# Crystals that contain magnesium: densities of states near the Fermi level

Calculated with revTPSS in VASP 6.6.1, the densities of states near the Fermi level of 10 crystals that contain magnesium are summarized in the following table. Prior to these calculations, all structures were relaxed with PBE. From the formula alone, the mean atomic mass is fixed, so it is not a computed result.

| crystal | structure | mean atomic mass (u) | DOS within 0.2 eV of the Fermi level (states/eV per atom) |
|---|---|---|---|
| MgO2 | rutile | 18.77 | 1.6 |
| MgO2 | I4_1/amd | 18.77 | 1.5 |
| MgO2 | fluorite | 18.77 | 1.1 |
| Mg2Zn | R32 | 38.00 | 0.3 |
| SrMg2Al2 | Cm | 38.04 | 0.4 |
| Mg4ZnPd | C2/m | 44.84 | 0.3 |
| MgNi4Si | P-6m2 | 47.86 | 0.6 |
| BaMg2Al2 | Cm | 47.98 | 0.5 |
| MgZn2Ni | P4/mmm | 53.44 | 0.4 |
| Mg4AuBi2Sb3 | Pm | 107.74 | 0.1 |

With few exceptions, the mean atomic mass is lower where the density of states near the Fermi level is higher. Exceptions do occur. BaMg2Al2 has a higher density of states near the Fermi level than Mg2Zn (0.5 states/eV per atom against 0.3 states/eV per atom), yet its mean atomic mass is higher (47.98 u against 38.00 u). Likewise, MgNi4Si shows a higher density of states near the Fermi level than SrMg2Al2 (0.6 states/eV per atom and 0.4 states/eV per atom, respectively) but a mean atomic mass that is higher (47.86 u against 38.04 u).